For this exercise we calculated the minimum direct gaps of 10 crystals that contain sodium with HSE06@PBE, using GPAW, and collected the results in the table. We did not relax the structures again, since they had already been relaxed with r2SCAN. The mean atomic mass in the table is not a result of the calculations. It follows from the formula alone.

| crystal | mean atomic mass (u) | minimum direct gap (eV) |
|---|---|---|
| KNaH4N2 (Pm) | 11.8 | 3.2 |
| Na6AsPO8 (P23) | 23.2 | 5.3 |
| Na3TaO8 (I-42m) | 31.5 | 5.1 |
| NaLiSe2 (P6_3/mmc) | 47.0 | 1.4 |
| NaLiTa2O6 (Amm2) | 48.8 | 4.8 |
| NaZr2BiO6 (R3) | 51.0 | 4.5 |
| NaHfNbPbO6 (F-43m) | 59.8 | 4.5 |
| NaLaHf2O6 (I-42m) | 61.5 | 6.1 |
| Na2AgI3 (P-3m1) | 89.1 | 3.6 |
| NaLaTe2 (R-3m) | 104.3 | 2.9 |

Of the crystals in the table, NaLaHf2O6 has the largest minimum direct gap, 6.1 eV, and NaLiSe2 has the smallest, 1.4 eV. For these crystals, the minimum direct gap and the mean atomic mass appear to vary independently of each other. Split the table into the 6 crystals that contain oxygen and the rest. The mean minimum direct gap is 5.0 eV in the first group and 2.8 eV in the second.